The band gap and effective hole mass of crystals of four elements as calculated

Using VASP with rVV10, the band gap and effective hole mass were calculated for 7 crystals of four elements, and the table below presents them side by side. It should be kept in mind that the geometries come from a prior relaxation with r2SCAN. The mean atomic mass requires no calculation of the crystal at all, since it follows from the formula.

| crystal | structure | band gap (eV) | hole mass (mₑ) | mean atomic mass (u) |
|---|---|---|---|---|
| Na2AgSbBr6 | Fm-3m | 0.713 | 0.32 | 75.50 |
| K2AgSbBr6 | Fm-3m | 0.736 | 0.33 | 78.72 |
| Ti4PdPt3Sn4 | P-43m | 0.748 | 0.80 | 113.16 |
| Zn3CdSe2S2 | R3m | 1.028 | 0.24 | 66.33 |
| Mg2ZnCdSe4 | Cm | 1.223 | 0.29 | 67.79 |
| Mg2ZnCdS4 | Cm | 1.934 | 0.46 | 44.33 |
| Sc2AlGaO6 | P-6m2 | 3.148 | 1.18 | 28.26 |

The two ends of the table in band gap are Sc2AlGaO6, with 3.148 eV, and Na2AgSbBr6, with 0.713 eV, the former having the largest band gap and the latter the smallest band gap. Crystals with a higher mean atomic mass tend to have a smaller band gap, although this is a tendency rather than a strict rule. Compare Ti4PdPt3Sn4 with Na2AgSbBr6: Ti4PdPt3Sn4 has the higher mean atomic mass, 113.16 u against 75.50 u, while its band gap of 0.748 eV is larger than the 0.713 eV of Na2AgSbBr6.

It should be kept in mind that such calculations say nothing about whether every one of these crystals can be made. Some of them are known only on paper.